**A table of density of states near the Fermi level and energy above the bulk for sheets that contain tellurium**

What follows is a table of 15 sheets that contain tellurium together with their density of states near the Fermi level and energy above the bulk. The values are not measured but calculated, using PBE+D3(BJ) as implemented in GPAW.

<table>
<tr><th>crystal</th><th>form</th><th>DOS within 0.2 eV of the Fermi level (states/eV per atom)</th><th>energy above the bulk (J/m²)</th></tr>
<tr><td>Mn4TeSe3</td><td>single layer</td><td>0.517</td><td>0.505</td></tr>
<tr><td>TaMoTe2S2</td><td>single layer</td><td>0.648</td><td>0.570</td></tr>
<tr><td>HfPtTe2S2</td><td>single layer</td><td>0.277</td><td>0.527</td></tr>
<tr><td>Mo3SnTe8</td><td>2 layers</td><td>0.474</td><td>0.588</td></tr>
<tr><td>BeSiTeC</td><td>2 layers</td><td>0.190</td><td>0.637</td></tr>
<tr><td>VTe2</td><td>5 layers</td><td>0.658</td><td>0.662</td></tr>
<tr><td>HfSnTe2S2</td><td>2 layers</td><td>0.246</td><td>0.348</td></tr>
<tr><td>Mo2Te3Se</td><td>2 layers</td><td>0.336</td><td>0.582</td></tr>
<tr><td>Pt2Te2SeS</td><td>3 layers</td><td>0.310</td><td>0.864</td></tr>
<tr><td>W2Mo2Te7S</td><td>single layer</td><td>0.301</td><td>0.594</td></tr>
<tr><td>TaGaTe4</td><td>2 layers</td><td>0.416</td><td>0.556</td></tr>
<tr><td>Sn2TeSeS2</td><td>single layer</td><td>0.198</td><td>0.361</td></tr>
<tr><td>AlInTeSe2</td><td>single layer</td><td>0.118</td><td>0.320</td></tr>
<tr><td>SiSnTe2S2</td><td>2 layers</td><td>0.362</td><td>0.406</td></tr>
<tr><td>Pt4TeSe7</td><td>2 layers</td><td>0.231</td><td>0.778</td></tr>
</table>

The densities of states near the Fermi level range from 0.118 states/eV per atom for AlInTeSe2 up to 0.658 states/eV per atom for VTe2. In this table the density of states near the Fermi level does not follow the energy above the bulk in any evident manner.